This table holds calculated net spin moment per atom, mean nearest-neighbour distance, degree of spin polarisation near the Fermi level and density of states near the Fermi level for 6 crystals that contain yttrium. The method was PBEsol, run in the unnamed plane-wave code.

```
crystal           net moment per atom (μB)  mean nearest-neighbour distance (Å)  degree of spin polarisation (%)  DOS within 0.2 eV of the Fermi level (states/eV per atom)
TbYAl4 (P6/mmm)                        1.0                               2.7838                            73.05                                                        1.6
YMnCo (Imma)                           0.8                               2.6326                             9.19                                                        1.0
YMnAl (P4/nmm)                         0.8                               2.6674                            39.43                                                        0.9
KYCoO3 (Imm2)                          0.2                               2.0217                            96.69                                                        0.6
Y2MnCrO6 (P-6m2)                       0.7                               1.9859                            96.99                                                        0.3
LaY2TiO6 (P3m1)                        0.1                               2.2165                            99.47                                                        0.2
```

Here density of states near the Fermi level and mean nearest-neighbour distance mostly rise together. A higher density of states near the Fermi level usually comes with a larger mean nearest-neighbour distance. Compare YMnCo and YMnAl. YMnCo has the higher density of states near the Fermi level, 1.0 states/eV per atom against 0.9 states/eV per atom. But its mean nearest-neighbour distance, 2.6326 Å, is smaller than the 2.6674 Å of YMnAl.